Films with (010) faces: ionisation energy, surface energy and mean nearest-neighbour distance

For 6 films with (010) faces I calculated ionisation energy, surface energy and mean nearest-neighbour distance with PBE. The runs were done in the unnamed code, and the results are in the table.

```
crystal        crystal structure    film  ionisation energy (eV)  surface energy (J/m²)  mean nearest-neighbour distance (Å)
YTaO4(010)                  P2/c  16.6 Å                    7.53                   0.58                               1.9739
MgZn2O3(010)                Imm2   9.8 Å                    6.09                   0.90                               1.9424
GaInAsP(010)                  Cm   4.1 Å                    5.52                   0.37                               2.3999
In4As2PN(010)                 Cm  10.3 Å                    5.00                   0.42                               2.3854
Nb2Se3(010)               P2_1/m   5.2 Å                    4.71                   0.67                               2.5344
Ba3P4(010)                  Fdd2  13.8 Å                    2.84                   0.45                               2.6548
```

As mean nearest-neighbour distance goes up, ionisation energy mostly goes down: entries with a larger mean nearest-neighbour distance usually show a lower ionisation energy. Compare YTaO4(010) with MgZn2O3(010): mean nearest-neighbour distance 1.9739 Å against 1.9424 Å, so YTaO4(010) has the larger mean nearest-neighbour distance. Its ionisation energy, 7.53 eV, is still higher than the 6.09 eV of MgZn2O3(010). The ionisation energy of YTaO4(010) is the highest in the set (7.53 eV), and that of Ba3P4(010) is the lowest (2.84 eV). Splitting the table, the 3 crystals that contain phosphorus average 4.45 eV in ionisation energy, against 6.11 eV for all others.